For 11 crystals that contain phosphorus, the effective hole mass and minimum direct gap were calculated with PBEsol using VASP 6.6.1, and the values are given below.

| crystal | hole mass (mₑ) | minimum direct gap (eV) |
|---|---|---|
| LaPO4 (P6_222) | 3.310 | 5.193 |
| GaPO4 (C222_1) | 3.528 | 4.552 |
| MgTi2P2O10 (P2_1/c) | 2.721 | 3.360 |
| Mg3PH3 (Pm-3m) | 0.701 | 2.467 |
| Al3GaIn2P6 (P-4m2) | 0.259 | 1.535 |
| Ba3B2P4 (P2_12_12_1) | 1.855 | 1.511 |
| Al5In3P8 (Cm) | 0.288 | 1.501 |
| AlGaIn3P5 (Cm) | 0.193 | 1.116 |
| Ca3P4 (Fdd2) | 1.149 | 0.961 |
| Al2BP3 (I-4m2) | 0.331 | 0.894 |
| Ca6AsPN2 (P4/mmm) | 0.208 | 0.653 |

The largest minimum direct gap in the table is found for LaPO4 (5.193 eV), the smallest for Ca6AsPN2 (0.653 eV). Where the effective hole mass is larger, the minimum direct gap is mostly larger too.

An exception is found in Ca3P4 and Al3GaIn2P6: the effective hole mass of Ca3P4 is larger (1.149 mₑ against 0.259 mₑ), yet its minimum direct gap is smaller (0.961 eV against 1.535 eV). The 3 crystals that contain oxygen have a mean minimum direct gap of 4.368 eV. For the others, the mean is 1.330 eV.